For 13 point defects in crystals that contain niobium, the substitution energy and distance to the site's neighbours were calculated with PET-MAD-S 1.6 using UPET 0.3.1, and the results are collected below.

| crystal | crystal structure | defect | substitution energy (eV) | mean distance to neighbours (Å) |
|---|---|---|---|---|
| LiNbS3 | R-3 | Zn-doped, cell of 30 atoms | 1.022 | 2.5271 |
| TaNbRu2 | P4/mmm | Zr-doped, cell of 32 atoms | −0.350 | 2.7194 |
| NbMo2CN2 | P3m1 | B-doped, cell of 24 atoms | 0.128 | 2.2336 |
| Nb2Si3C5 | P3m1 | Ge-doped, cell of 40 atoms | 3.611 | 2.3706 |
| NbNiSi | half-Heusler | Zr-doped, cell of 24 atoms | −1.473 | 2.4893 |
| Ti3NbAl2C2 | P3m1 | Zr-doped, cell of 32 atoms | 0.028 | 2.2576 |
| TaNb3 | Fm-3m | V-doped, cell of 32 atoms | 0.146 | 2.8203 |
| Hf3Nb3Al2C4 | P-3m1 | N-doped, cell of 36 atoms | −0.776 | 2.2453 |
| NbAlRu2 | Heusler | Ge-doped, cell of 32 atoms | 1.122 | 2.6690 |
| Ti2NbN3 | I4/mmm | Ta-doped, cell of 30 atoms | −0.032 | 2.1138 |
| NbB | Cmcm | C-doped, cell of 28 atoms | 1.491 | 1.8654 |
| Nb2C | Pnma | N-doped, cell of 24 atoms | −1.204 | 2.1848 |
| NbMoN2 | P3m1 | Zr-doped, cell of 32 atoms | −0.978 | 2.3108 |

Knowing the substitution energy of a crystal in this table tells you little about its distance to the site's neighbours. Ge-doped Nb2Si3C5 has the highest substitution energy in the table, at 3.611 eV, and Zr-doped NbNiSi the lowest, at −1.473 eV.